### The elastic constant C44, elastic constant C33 and elastic constant C13 of elemental crystals

The following table gives the calculated elastic constant C44, elastic constant C33 and elastic constant C13 of 8 elemental crystals. The calculations were carried out with PBE in GPAW 26.7.0.

| crystal | C44 (GPa) | C33 (GPa) | C13 (GPa) |
|---|---|---|---|
| Hg (R-3m) | 5.89 | 12.1 | 13.6 |
| Na (I4/mmm) | 6.12 | 8.6 | 7.3 |
| Ga (I4/mmm) | 9.62 | 51.5 | 52.6 |
| Ca (I4/mmm) | 12.97 | 19.2 | 15.3 |
| Au (hcp) | 20.45 | 183.3 | 109.3 |
| Sb (R-3m) | 28.38 | 35.3 | 19.2 |
| Cu (hcp) | 41.17 | 245.3 | 85.4 |
| Si (P6_3/mmc) | 48.37 | 204.4 | 33.6 |

The elastic constant C44 ranges from 5.89 GPa for Hg to 48.37 GPa for Si. In general, a higher elastic constant C33 is accompanied by a higher elastic constant C44, although the relation is not strict. The tendency does not hold for Hg and Na. Here Hg has the higher elastic constant C33 (12.1 GPa, against 8.6 GPa for Na), but its elastic constant C44, 5.89 GPa, is lower than the 6.12 GPa found for Na.